Calculated outward shift of the neighbours, defect formation energy and maximum shift of a host atom of point defects in crystals that contain nitrogen

The table lists 18 point defects in crystals that contain nitrogen with their outward shift of the neighbours, defect formation energy and maximum shift of a host atom. All values were calculated with PBE in VASP 6.6.1.

```json
[
  {"crystal": "Al2PN", "crystal structure": "Cm", "defect": "Al-on-P antisite, −2.25% biaxial strain in the (10-10) plane, cell of 32 atoms", "mean outward shift of neighbours (Å)": -0.122, "defect formation energy (eV)": 2.095, "max. shift of a host atom (Å)": 0.77},
  {"crystal": "HfWN2", "crystal structure": "P-6m2", "defect": "W-on-Hf antisite, cell of 36 atoms", "mean outward shift of neighbours (Å)": -0.080, "defect formation energy (eV)": 2.847, "max. shift of a host atom (Å)": 0.09},
  {"crystal": "ScAl3N4", "crystal structure": "Pm-3m", "defect": "N vacancy (next to 4 Al and 2 Sc), cell of 31 atoms", "mean outward shift of neighbours (Å)": 0.015, "defect formation energy (eV)": 4.031, "max. shift of a host atom (Å)": 0.18},
  {"crystal": "TaMo7N8", "crystal structure": "P3m1", "defect": "N vacancy (site 4 of 4), cell of 31 atoms", "mean outward shift of neighbours (Å)": 0.035, "defect formation energy (eV)": 1.618, "max. shift of a host atom (Å)": 0.11},
  {"crystal": "WMoN2", "crystal structure": "P-6m2", "defect": "Mo vacancy, +1% biaxial strain in the (0001) plane, cell of 35 atoms", "mean outward shift of neighbours (Å)": 0.042, "defect formation energy (eV)": -1.992, "max. shift of a host atom (Å)": 0.15},
  {"crystal": "Nb3Mo5N8", "crystal structure": "Pmm2", "defect": "Mo vacancy (site 4 of 4), cell of 31 atoms", "mean outward shift of neighbours (Å)": 0.049, "defect formation energy (eV)": 1.958, "max. shift of a host atom (Å)": 0.18},
  {"crystal": "LiH2N", "crystal structure": "I-4", "defect": "H vacancy (site 1 of 2), cell of 31 atoms", "mean outward shift of neighbours (Å)": 0.051, "defect formation energy (eV)": 2.404, "max. shift of a host atom (Å)": 0.45},
  {"crystal": "BN", "crystal structure": "wurtzite", "defect": "N-on-B antisite, cell of 36 atoms", "mean outward shift of neighbours (Å)": 0.063, "defect formation energy (eV)": 7.208, "max. shift of a host atom (Å)": 0.33},
  {"crystal": "TaN", "crystal structure": "P-62m", "defect": "Ta vacancy (6-fold site), cell of 35 atoms", "mean outward shift of neighbours (Å)": 0.064, "defect formation energy (eV)": 1.129, "max. shift of a host atom (Å)": 0.11},
  {"crystal": "Si3Ge3N8", "crystal structure": "Imm2", "defect": "Ge-on-Si antisite (6-fold site), cell of 28 atoms", "mean outward shift of neighbours (Å)": 0.068, "defect formation energy (eV)": 2.580, "max. shift of a host atom (Å)": 0.08},
  {"crystal": "Ti3NbCN3", "crystal structure": "R3m", "defect": "Ti vacancy (site 1 of 3), cell of 31 atoms", "mean outward shift of neighbours (Å)": 0.077, "defect formation energy (eV)": 3.229, "max. shift of a host atom (Å)": 0.09},
  {"crystal": "SiGeSnN4", "crystal structure": "P2_1/m", "defect": "Ge-on-Si antisite, cell of 28 atoms", "mean outward shift of neighbours (Å)": 0.086, "defect formation energy (eV)": 2.308, "max. shift of a host atom (Å)": 0.16},
  {"crystal": "ScAlInN3", "crystal structure": "P3m1", "defect": "In vacancy, cell of 23 atoms", "mean outward shift of neighbours (Å)": 0.097, "defect formation energy (eV)": 3.865, "max. shift of a host atom (Å)": 0.12},
  {"crystal": "ZrN", "crystal structure": "Cmcm", "defect": "Zr vacancy, +2.25% biaxial strain in the (10-10) plane, cell of 31 atoms", "mean outward shift of neighbours (Å)": 0.120, "defect formation energy (eV)": 4.115, "max. shift of a host atom (Å)": 0.13},
  {"crystal": "GaIn2As2N", "crystal structure": "P3m1", "defect": "In-on-Ga antisite, cell of 24 atoms", "mean outward shift of neighbours (Å)": 0.148, "defect formation energy (eV)": 0.760, "max. shift of a host atom (Å)": 0.15},
  {"crystal": "Hf5N5O2", "crystal structure": "C2/m", "defect": "Hf vacancy (next to 5 N and 1 O), cell of 35 atoms", "mean outward shift of neighbours (Å)": 0.163, "defect formation energy (eV)": 5.833, "max. shift of a host atom (Å)": 0.32},
  {"crystal": "AlGa2In3N6", "crystal structure": "Cm", "defect": "Ga vacancy (site 1 of 2), cell of 35 atoms", "mean outward shift of neighbours (Å)": 0.292, "defect formation energy (eV)": 6.937, "max. shift of a host atom (Å)": 0.31},
  {"crystal": "Al2Ga4P3N3", "crystal structure": "P3m1", "defect": "P-on-N antisite (site 1 of 3), cell of 36 atoms", "mean outward shift of neighbours (Å)": 0.300, "defect formation energy (eV)": 0.157, "max. shift of a host atom (Å)": 0.35}
]
```

No clear pattern connects the defect formation energy with the outward shift of the neighbours in this table. The outward shift of the neighbours averages 0.247 Å over the 3 crystals that contain gallium. Over the other crystals it averages 0.049 Å. All defects here carry no charge. The energies assume that atoms are exchanged with the pure elements.